I ran r2SCAN calculations in GPAW 26.7.0 for 10 crystals that contain caesium, and the table gives the resulting band gap and effective hole mass. I used structures that had been relaxed beforehand with PBE. The mean atomic mass did not need a calculation and simply followed from the chemical formula.

| crystal | structure | mean atomic mass (u) | band gap (eV) | hole mass (mₑ) |
|---|---|---|---|---|
| Cs2NiF6 | Fm-3m | 48.7 | 2.39 | 5.14 |
| CsRbSn2Br6 | P4/mmm | 93.5 | 0.76 | 0.07 |
| CsRbLi4I6 | C2/m | 84.0 | 4.28 | 0.79 |
| CsRbPtCl6 | F-43m | 69.6 | 2.27 | 3.48 |
| Cs2NaBiF6 | Fm-3m | 61.2 | 5.49 | 5.70 |
| CsTlIBr | P4/mmm | 136.0 | 3.13 | 0.61 |
| Cs3KBr4 | Im-3m | 94.7 | 4.60 | 1.85 |
| CsMgCl3 | P6_3/mmc | 52.7 | 5.89 | 2.33 |
| CsSnBr3 | cubic perovskite | 98.3 | 0.78 | 0.07 |
| CsKAgSbCl6 | F-43m | 61.4 | 1.65 | 0.42 |

There was a general tendency for a higher mean atomic mass to go with a smaller effective hole mass. This did not hold for Cs3KBr4 compared with CsKAgSbCl6. With a higher mean atomic mass of 94.7 u against 61.4 u, Cs3KBr4 still had a larger effective hole mass, 1.85 mₑ against 0.42 mₑ.

A close pair in mean atomic mass was Cs2NaBiF6 and CsKAgSbCl6, at 61.2 u and 61.4 u. Their effective hole mass was not close at all: 5.70 mₑ and 0.42 mₑ. The 4 crystals that contain bromine had a mean effective hole mass of 0.65 mₑ, against 2.98 mₑ for the rest.